The following table contains calculated maximum zone-centre phonon frequency without LO shift and bulk modulus for 13 crystals of space group C2. The calculations were done with PET-OMat-S in UPET.

```
crystal       max. phonon at Γ, no LO shift (cm⁻¹)  bulk modulus (GPa)
Fe3Ni3C2                                       635               215.6
TaNb2CN2                                       621               307.3
Al2GaIn2P5                                     420                71.6
TaNbP2                                         400               197.3
Ti3NbSi4Ge4                                    384               132.8
ZrWSi2Ge2                                      381               148.2
Al2Cu2Te3S                                     367                56.1
Ta2NbSi3Ge3                                    360               165.3
Mg4Hg2Te4SeS                                   301                37.6
TaInAs                                         225                92.1
K2Hg3Ge2Te8                                    224                11.8
Cd4Bi6ICl                                      171                14.9
In3Au7                                         145                84.7
```

The maximum zone-centre phonon frequency without LO shift ranges from 145 cm⁻¹ for In3Au7 to 635 cm⁻¹ for Fe3Ni3C2. In general, the maximum zone-centre phonon frequency without LO shift is higher where the bulk modulus is higher, though not in every case. This does not hold for Ta2NbSi3Ge3 and Al2GaIn2P5. Although the bulk modulus of Ta2NbSi3Ge3 is higher (165.3 GPa compared with 71.6 GPa), its maximum zone-centre phonon frequency without LO shift of 360 cm⁻¹ is lower than the 420 cm⁻¹ of Al2GaIn2P5.